## Calculated ionisation energy, band gap and electron affinity of single layers

Listed here are 15 single layers with their ionisation energy, band gap and electron affinity. I obtained every value from PBEsol calculations run in GPAW 26.7.0. I took the structures from an earlier relaxation at the r2SCAN level.

```
crystal        ionisation energy (eV)  band gap (eV)  electron affinity (eV)
Bi2S2O                          5.123            1.9                   3.177
Sb2S2O                          5.195            1.9                   3.290
HfBr2                           4.215            0.8                   3.367
W2MoTe2Se2S2                    5.117            1.4                   3.731
ZrBr2                           4.321            0.6                   3.762
WMo2Se6                         5.335            1.4                   3.906
Sb2Te3                          4.736            0.7                   4.029
As2Te3                          4.594            0.5                   4.071
Pt2SnTe4S2                      5.271            1.1                   4.150
Pt2SnTe2Se2S2                   5.535            1.3                   4.223
Ga2Te3                          4.493            0.2                   4.256
BiSbTe2Se                       5.087            0.7                   4.388
GaBi2SbTe6                      5.141            0.3                   4.814
Nb2WSe6                         5.530            0.2                   5.377
GeSnSe4                         5.708            0.3                   5.388
```

- As a rule, a larger electron affinity goes with a smaller band gap here, with some exceptions.
- The tendency does not hold for Pt2SnTe2Se2S2 and ZrBr2. Although Pt2SnTe2Se2S2 has the larger electron affinity, 4.223 eV compared with 3.762 eV, its band gap of 1.3 eV is larger than the 0.6 eV of ZrBr2.
- Another case I noted: the electron affinity of WMo2Se6 is larger than that of HfBr2 (3.906 eV and 3.367 eV), while its band gap, at 1.4 eV, is larger than the 0.8 eV I obtained for HfBr2.
- The electron affinity is largest for GeSnSe4 and smallest for Bi2S2O.